## Table of volume per atom and formation energy for crystals that contain indium

For this report I calculated the volume per atom and formation energy of 10 crystals that contain indium with PBEsol, using ABINIT, and the results are collected in the table. Unlike the other columns, the mean atomic mass comes from the formula and not from the calculations.

| crystal | structure | volume per atom (Å³) | formation energy (eV/atom) | mean atomic mass (u) |
|---|---|---|---|---|
| AlIn2AsN2 | P3m1 | 17.0 | −0.125 | 59.9 |
| AlGaInAs3 | P3m1 | 24.5 | −0.290 | 72.7 |
| ZnIn2Te4 | I-4 | 32.7 | −0.319 | 115.1 |
| InAlN2 | P3m1 | 12.9 | −0.654 | 42.5 |
| Al2GaInN4 | P3m1 | 11.9 | −0.838 | 36.8 |
| YInH6O6 | P-6 | 8.4 | −1.605 | 21.8 |
| LiInO2 | R-3m | 10.9 | −1.661 | 38.4 |
| In2MoO6 | P-31m | 11.8 | −1.666 | 46.8 |
| GaInO3 | C2/m | 12.4 | −1.684 | 46.5 |
| TaNbIn2O8 | P2 | 12.0 | −2.363 | 52.6 |

I found the largest volume per atom for ZnIn2Te4, at 32.7 Å³, while the smallest belongs to YInH6O6, at 8.4 Å³. As far as I can see, the mean atomic mass tends to be higher where the volume per atom is larger, with some exceptions.

I noticed at least one case that does not fit. With 12.9 Å³, the volume per atom of InAlN2 is larger than the 11.8 Å³ of In2MoO6, but the mean atomic mass of InAlN2 is lower, at 42.5 u against 46.8 u. For the 5 crystals that contain oxygen, I got a mean volume per atom of 11.1 Å³, compared with 19.8 Å³ for all other crystals in the table.